Computed density of states near the Fermi level and Fermi velocity: crystals of space group P4/mmm

Below are density of states near the Fermi level and Fermi velocity of 8 crystals of space group P4/mmm. All values were calculated with HISS in the unnamed plane-wave code. Atomic positions and cells were first relaxed with r2SCAN.

| crystal | DOS within 0.2 eV of the Fermi level (states/eV per atom) | mean Fermi velocity (×10⁵ m/s) |
|---|---|---|
| Ti2TaBi | 0.66 | 3.92 |
| NbIr | 0.64 | 7.49 |
| NiCu2Pt | 0.43 | 6.64 |
| InNiCu2 | 0.29 | 9.68 |
| AlNiCu2 | 0.29 | 9.01 |
| MgTaPt2 | 0.26 | 8.50 |
| MgNbPt2 | 0.25 | 8.37 |
| ZnNiCu2 | 0.21 | 9.07 |

The Fermi velocity is highest for InNiCu2, at 9.68 ×10⁵ m/s, and lowest for Ti2TaBi, at 3.92 ×10⁵ m/s. Where the density of states near the Fermi level is higher, the Fermi velocity is usually lower. InNiCu2 does not fit this trend. Its density of states near the Fermi level is higher than that of MgNbPt2 (0.29 states/eV per atom against 0.25 states/eV per atom), yet its Fermi velocity is higher (9.68 ×10⁵ m/s against 8.37 ×10⁵ m/s).